The table lists 7 point defects in crystals that contain magnesium. For each, it gives the maximum atomic spin moment and gap between filled and empty levels. All values were calculated with mBJ in VASP. Before these calculations, the structures were relaxed. The method for that step was r2SCAN.

<table>
<tr><th>crystal</th><th>crystal structure</th><th>defect</th><th>max. spin moment of an atom (μB)</th><th>gap between filled and empty levels (eV)</th></tr>
<tr><td>MgCr2O4</td><td>spinel</td><td>12.5% Mn</td><td>3.6</td><td>1.880</td></tr>
<tr><td>MgO</td><td>rock salt</td><td>Cu-doped, cell of 54 atoms</td><td>0.7</td><td>0.000</td></tr>
<tr><td>Mg2FeH6</td><td>Fm-3m</td><td>Fe vacancy, cell of 35 atoms</td><td>0.2</td><td>0.984</td></tr>
<tr><td>MgCd2Se3</td><td>Cmc2_1</td><td>Sb-doped, cell of 24 atoms</td><td>0.3</td><td>1.030</td></tr>
<tr><td>MgH2</td><td>rutile</td><td>Ga-doped, cell of 48 atoms</td><td>0.3</td><td>0.000</td></tr>
<tr><td>Mg4CdO5</td><td>I-4m2</td><td>20% N</td><td>0.8</td><td>0.000</td></tr>
<tr><td>Mg2TeSe</td><td>Pmn2_1</td><td>Sb-doped, cell of 32 atoms</td><td>0.3</td><td>0.856</td></tr>
</table>

There is no clear trend between the gap between filled and empty levels and the maximum atomic spin moment. High and low values are mixed.